Volumes per atom of crystals of space group C2/m

For 18 crystals of space group C2/m, volumes per atom were calculated with PET-OMAD-S, using UPET. The results are collected below. The mean atomic mass is not a calculated result. It follows from the chemical formula.

```
crystal     mean atomic mass (u)  volume per atom (Å³)
MgPb                      115.75                25.343
MoAs2                      81.93                16.538
Hf2CN                      95.75                11.861
BiTeS                     122.88                29.695
TaNO                       70.32                13.383
Mg2Al5                     26.22                17.718
Ta3CN2                     97.15                10.681
VWSn2S8                    60.72                21.444
HfTiC2                     62.59                11.131
TaZn2N3                    58.96                10.304
TiW3                      149.85                15.630
Ge2Sn                      87.99                26.510
Sc5Al2P7                   35.40                17.633
YSc3In2N6                  44.79                12.200
AlIn2Cu3O6                 45.27                12.299
WSiGe                      94.85                14.147
CaZnAg                     71.11                21.113
TiSn3Te4S4                 86.89                26.733
```

Across these crystals, the mean atomic mass varies without a clear dependence on the volume per atom. The largest volume per atom belongs to BiTeS with 29.695 Å³, the smallest volume per atom to TaZn2N3 with 10.304 Å³. Averaged over the 3 crystals that contain sulfur, the volume per atom is 25.957 Å³. For the remaining crystals it is 15.766 Å³.